The table lists the minimum direct gap and volume per atom of 8 crystals of two elements, calculated with rSCAN in VASP.

```
crystal               minimum direct gap (eV)  volume per atom (Å³)
BN (wurtzite)                             9.0                   5.9
Al2O3 (Cmc2_1)                            5.0                  13.1
YbH2 (Pnma)                               4.5                  10.9
TiO2 (I4_1/amd)                           2.8                  11.4
SiGe (zinc blende)                        2.1                  21.4
Mg2Ge (antifluorite)                      1.6                  21.5
OsAs2 (Pnnm)                              1.1                  17.1
SiGe7 (Cm)                                0.5                  22.6
```

- In most pairs of crystals, the one with the larger minimum direct gap has the smaller volume per atom.
- Al2O3 breaks the pattern relative to YbH2. Its minimum direct gap is larger (5.0 eV against 4.5 eV), and still its volume per atom is larger (13.1 Å³ against 10.9 Å³).
- We split the table: the 3 crystals that contain germanium average 1.4 eV in minimum direct gap, the others 4.5 eV.
- The minimum direct gap peaks at 9.0 eV for BN and bottoms out at 0.5 eV for SiGe7.